## A table of crystals that contain chromium with their density of states near the Fermi level and Fermi velocity

The table below lists the density of states near the Fermi level and Fermi velocity of 7 crystals that contain chromium, as calculated with PBE in FLEUR MaX-R8.1. It should be mentioned that the crystal structures had been relaxed with PBEsol before these values were calculated. The column of mean atomic masses is derived from the formulas and not from the calculations.

| crystal | structure | DOS within 0.2 eV of the Fermi level (states/eV per atom) | mean Fermi velocity (×10⁵ m/s) | mean atomic mass (u) |
|---|---|---|---|---|
| NbCrN2 | R-3m | 0.51 | 4.835 | 43.2 |
| CrN | NiAs type | 0.71 | 3.635 | 33.0 |
| CrAlMo | I4mm | 0.88 | 2.807 | 58.3 |
| NbCrN2 | Pmm2 | 0.46 | 2.686 | 43.2 |
| TaCrN2 | Pmm2 | 0.46 | 2.576 | 65.2 |
| VCrN2 | Pmm2 | 0.50 | 2.553 | 32.7 |
| VCrBi2 | P-3m1 | 0.85 | 2.487 | 130.2 |

The crystals CrN and VCrN2 have nearly the same mean atomic mass (33.0 u and 32.7 u) but clearly different densities of states near the Fermi level (0.71 states/eV per atom and 0.50 states/eV per atom). No clear tendency links the mean atomic mass with the density of states near the Fermi level in this set of crystals.